# Band gaps of crystals of space group C2/c that contain oxygen: calculated values

I ran PBE0 calculations in VASP for 7 crystals of space group C2/c that contain oxygen, and the table gives their band gaps. Before these calculations, I relaxed the crystal structures with PBE. Mean atomic masses are taken from the formulas and are not calculated results.

| crystal | mean atomic mass (u) | band gap (eV) |
|---|---|---|
| Al2SiO5 | 20.3 | 8.1 |
| Cu2PbO2 | 73.3 | 2.4 |
| Cu2GeO2 | 46.3 | 3.1 |
| NaInSi2O6 | 29.0 | 6.0 |
| TiGa2O5 | 33.4 | 4.7 |
| Li2PbO2 | 50.6 | 4.1 |
| NaAlSi2O6 | 20.2 | 7.9 |

The band gap and the mean atomic mass tend to move in opposite directions in this set. Against this trend, Al2SiO5 has a mean atomic mass of 20.3 u, which is higher than the 20.2 u of NaAlSi2O6, although its band gap of 8.1 eV is larger than the 7.9 eV of NaAlSi2O6.